Calculated values: density and mean nearest-neighbour distance of crystals that contain tantalum

This table covers 15 crystals that contain tantalum. Their density and mean nearest-neighbour distance were obtained from calculations with rSCAN in GPAW 26.7.0. Unlike the other columns, the mean atomic mass derives from the formula rather than from the calculations.

```
crystal     structure  density (g/cm³)  mean atomic mass (u)  mean nearest-neighbour distance (Å)
TaAl10Cu          R-3              4.5                  42.9                                2.713
BaCaScTaO6      F-43m              6.2                  49.9                                2.170
Ba2ScTaO6       Fm-3m              7.1                  59.7                                2.195
TaAlO4          P-4m2              7.7                  45.3                                1.902
TaVGe4         Pmc2_1              9.0                  87.1                                2.588
TaNbAsP          Imm2              9.5                  94.9                                2.554
TiTaC2           R-3m              9.9                  63.2                                2.194
TiTa        CsCl type             10.9                 114.4                                2.825
Ta3Nb3C2N4      P-3m1             11.5                  75.1                                2.185
TaAs          WC type             12.2                 127.9                                2.617
Ta2VN3          P-6m2             12.5                  75.8                                2.161
TaN         rock salt             15.3                  97.5                                2.196
Ta3W            Fm-3m             17.4                 181.7                                2.826
TaW         CsCl type             18.0                 182.4                                2.795
TaW3            Fm-3m             18.7                 183.1                                2.766
```

A larger mean nearest-neighbour distance tends to go with a higher mean atomic mass, although not in every case. One departure from the trend concerns TaAl10Cu and Ta2VN3. The mean nearest-neighbour distance is 2.713 Å for TaAl10Cu and 2.161 Å for Ta2VN3, while the mean atomic mass is 42.9 u and 75.8 u respectively, so the mean atomic mass of TaAl10Cu is lower. Of all entries, the largest mean nearest-neighbour distance belongs to Ta3W (2.826 Å) and the smallest mean nearest-neighbour distance to TaAlO4 (1.902 Å). The mean nearest-neighbour distance hardly distinguishes TiTa from Ta3W, at 2.825 Å and 2.826 Å, whereas the mean atomic mass differs clearly: 114.4 u against 181.7 u.